**On the change in volume per atom and maximum gap near the Fermi level of point defects in crystals that contain magnesium**

Calculations with PBEsol+D3 in SIESTA provide the change in volume per atom and maximum gap near the Fermi level of the 9 point defects in crystals that contain magnesium gathered in the table below.

```
crystal  crystal structure                                             defect  change in volume (%)  max. gap near the Fermi level (eV)
Mg2IBr3               P3m1                                            11.1% S                  −1.2                               3.207
MgHgS2                P3m1                                           11.1% Ga                  −0.3                               0.976
Mg3Se2S              P-3m1                                           8.33% Al                  −0.2                               0.856
MgZn4O5              I-4m2                                             25% Al                   0.5                               0.829
MgZnO2              Pmn2_1      25% Al, +2% biaxial strain in the (001) plane                   0.9                               1.591
Mg2AsI                P3m1  25% Te, −0.75% biaxial strain in the (0001) plane                   0.9                               1.352
MgBr2            CdI2 type   25% In, −0.5% biaxial strain in the (0001) plane                   2.1                               1.826
MgCdSe2             P6_3mc                                           6.25% Br                   2.2                               1.316
MgCdSeS                R3m                                             25% Br                   3.9                               1.567
```

As far as this set of crystals is concerned, the change in volume per atom gives no clear indication of the maximum gap near the Fermi level. The maximum gaps near the Fermi level range from 0.829 eV for MgZn4O5 with 25% Al up to 3.207 eV for Mg2IBr3 with 11.1% S.